### Computed density and volume per atom of crystals of space group P2/m

In this experiment 16 crystals of space group P2/m were calculated with PBE in VASP, and their density and volume per atom are set out below. Unlike the other quantities, the mean atomic mass requires no calculation beyond the formula.

```
crystal	mean atomic mass (u)	density (g/cm³)	volume per atom (Å³)
TiNb2RuO8	38.56	5.61	11.418
LaAlInAu3	145.27	11.16	21.618
Mn2FeO3	35.62	5.61	10.545
MnFe2CoNi2	57.16	8.12	11.690
HfSi2GeO8	36.27	6.28	9.588
Ni2PtSi4Ge	62.18	6.98	14.794
ZnGaAgAs2	78.56	6.42	20.307
BaMg2N2	42.79	3.85	18.452
HfPd2PtGe2	121.95	12.20	16.595
Zr2NbSnTe8	117.91	6.15	31.834
NaCrTeS4	47.26	3.28	23.891
CrFeAs4	67.92	6.91	16.329
ZrTaC2	74.05	10.21	12.044
Mg7CuO8	22.60	3.90	9.623
TaAsP	95.62	9.23	17.197
BaZrAl4Ge4	62.70	4.73	22.031
```

The density and the mean atomic mass broadly go together: crystals whose density is higher mostly have a higher mean atomic mass. A departure from this is found for MnFe2CoNi2 and Zr2NbSnTe8. Although the density of MnFe2CoNi2 is higher (8.12 g/cm³ versus 6.15 g/cm³), its mean atomic mass is lower (57.16 u versus 117.91 u). The lower density of Zr2NbSnTe8 compared with MnFe2CoNi2, despite its heavier atoms, is explained by the volume per atom: 31.834 Å³ for Zr2NbSnTe8 against 11.690 Å³ for MnFe2CoNi2. Another exception is found for Mn2FeO3 and NaCrTeS4. The density of Mn2FeO3 (5.61 g/cm³) is higher than that of NaCrTeS4 (3.28 g/cm³), whereas the mean atomic mass of Mn2FeO3, at 35.62 u, is lower than the 47.26 u obtained for NaCrTeS4. NaCrTeS4 has heavier atoms than Mn2FeO3, yet it is less dense. The reason is that each atom occupies more space, 23.891 Å³ as opposed to 10.545 Å³. The calculations cannot tell whether each of these crystals can be made, and a number of them are purely hypothetical.